For 7 crystals that contain scandium, the table gives the minimum optical phonon frequency, longitudinal speed of sound and transverse speed of sound. These values come from calculations with SevenNet-l3i5, carried out in SevenNet.

```
crystal	structure	min. optical phonon at Γ (cm⁻¹)	longitudinal speed of sound (km/s)	transverse speed of sound (km/s)
Sc4In3N7	C2/m	131.1	7.3	4.077
ScGaSnO5	P2/m	57.9	6.6	3.475
CaScAl4	Pmma	114.6	6.3	3.462
YScGa4N6	Cm	122.0	6.6	3.344
Sc5Al2P7	C2/m	-25.7	6.6	3.178
ScTaFeRu	P4mm	104.3	4.4	2.094
Sc3AgAs2Se2	P-4m2	25.5	3.7	1.432
```

Of all the crystals listed, Sc4In3N7 has the highest transverse speed of sound (4.077 km/s) and Sc3AgAs2Se2 the lowest (1.432 km/s). If we compare the longitudinal speed of sound with the transverse speed of sound, we find that the two rise together for the most part. One exception is Sc5Al2P7 compared with CaScAl4. Although the longitudinal speed of sound of Sc5Al2P7 is higher, at 6.6 km/s against 6.3 km/s, its transverse speed of sound of 3.178 km/s is lower than the 3.462 km/s of CaScAl4.

Where a frequency in the table carries a minus sign, it stands for an imaginary mode. Such a mode indicates that the structure, as given, is not stable.